# Density of states near the Fermi level and Fermi velocity for crystals that contain copper

Below are 13 crystals that contain copper with their density of states near the Fermi level and Fermi velocity. All values come from TPSS calculations run in VASP. Before these calculations, all structures had been relaxed with PBE.

\begin{tabular}{lrr}
\hline
crystal & DOS within 0.2 eV of the Fermi level (states/eV per atom) & mean Fermi velocity (×10⁵ m/s) \\
\hline
PrCuO2 (R-3m) & 1.1 & 0.6 \\
TaAl2Cu (I4/mmm) & 1.1 & 2.8 \\
NbCu (R-3m) & 0.9 & 5.2 \\
MgCuO2 (R-3m) & 0.8 & 1.3 \\
CoCuAg2 (R3m) & 0.6 & 4.7 \\
Ni2CuSn (Heusler) & 0.6 & 6.1 \\
CuO (P4\_2/mmc) & 0.5 & 3.0 \\
MgCuO2 (P-6m2) & 0.5 & 2.9 \\
Cu2Pt (I4/mmm) & 0.4 & 7.9 \\
InCuO2 (P4mm) & 0.4 & 4.9 \\
CuBiSe2 (R3m) & 0.4 & 3.4 \\
AlCu (R-3m) & 0.3 & 9.4 \\
Al2NiCu (P4/mmm) & 0.2 & 8.9 \\
\hline
\end{tabular}

The density of states near the Fermi level mostly runs against the Fermi velocity. A crystal whose Fermi velocity is higher usually has a lower density of states near the Fermi level. An exception appears with NbCu, whose Fermi velocity of 5.2 ×10⁵ m/s exceeds that of MgCuO2 (P-6m2) (2.9 ×10⁵ m/s). Its density of states near the Fermi level, 0.9 states/eV per atom, is nevertheless higher than that of MgCuO2 (P-6m2), 0.5 states/eV per atom.